**Calculated elastic constant C13, Young's modulus and net spin moment per atom for crystals of space group P-3m1**

This table lists the elastic constant C13, Young's modulus and net spin moment per atom of 8 crystals of space group P-3m1. All values were calculated with PBEsol in the unnamed code.

```
crystal     C13 (GPa)  Young's modulus (GPa)  net moment per atom (μB)
Fe2N3           134.0                    348                     0.856
Sr3Ti2RuO9      125.0                    269                     0.133
Fe2Co3Ge        122.6                    233                     1.625
Ce2GdO3         120.4                    229                     1.113
Ti3Ni2          114.6                     92                     0.367
Gd2O3            99.4                    133                     2.800
TiCrSb2          79.0                    133                     0.475
Sm2TeS2          36.3                     53                     2.001
```

The highest Young's modulus belongs to Fe2N3 (348 GPa). The lowest Young's modulus belongs to Sm2TeS2 (53 GPa). In most cases a higher Young's modulus goes with a higher elastic constant C13. Take TiCrSb2 and Ti3Ni2. The Young's modulus of TiCrSb2 is higher, 133 GPa against 92 GPa. But its elastic constant C13 is lower, 79.0 GPa against 114.6 GPa.